The table lists the band gaps of 6 crystals of space group C2/c, calculated with revPBE in Quantum ESPRESSO 7.5. The structures were relaxed beforehand with PBE. Mean atomic masses are taken from the formulas, not from the calculations.

| crystal | mean atomic mass (u) | band gap (eV) |
|---|---|---|
| Ru2O3 | 50 | 0.00 |
| Cu2PbO2 | 73 | 0.70 |
| Ag2PbO2 | 91 | 1.41 |
| Li2PbO2 | 51 | 2.46 |
| Cs4SnO4 | 79 | 2.50 |
| NaVO3 | 24 | 3.20 |

The band gap is largest for NaVO3 and smallest for Ru2O3, at 3.20 eV and 0.00 eV. Across this table, mean atomic mass and band gap are not clearly related. For Li2PbO2, band gap 2.46 eV and mean atomic mass 51 u, for Cs4SnO4, 2.50 eV and 79 u: close in band gap, clearly apart in mean atomic mass.